We calculated volume per atom and density for 8 crystals of two elements with PBEsol+D3, running GPAW 26.7.0. The values follow. Mean atomic mass needs no calculation and is derived from the formula.

| crystal | mean atomic mass (u) | volume per atom (Å³) | density (g/cm³) |
|---|---|---|---|
| PbTe (rock salt) | 167.40 | 32.50 | 8.55 |
| In3Sb (Cu3Au type) | 116.55 | 25.66 | 7.54 |
| TiAu (P4/nmm) | 122.42 | 16.00 | 12.71 |
| SiO2 (P6_422) | 20.03 | 13.92 | 2.39 |
| NbCo2 (cubic Laves) | 70.26 | 11.87 | 9.83 |
| AlCu3 (Cu3Au type) | 54.41 | 11.58 | 7.80 |
| Ni3Si (Cu3Au type) | 51.04 | 10.22 | 8.29 |
| TiO (WC type) | 31.93 | 9.34 | 5.68 |

Broadly, mean atomic mass rises with volume per atom. An exception is SiO2. Its volume per atom, 13.92 Å³, is larger than that of AlCu3, 11.58 Å³, but its mean atomic mass, 20.03 u, is lower than the 54.41 u of AlCu3. PbTe has the largest volume per atom in the table, 32.50 Å³. The smallest belongs to TiO, with 9.34 Å³.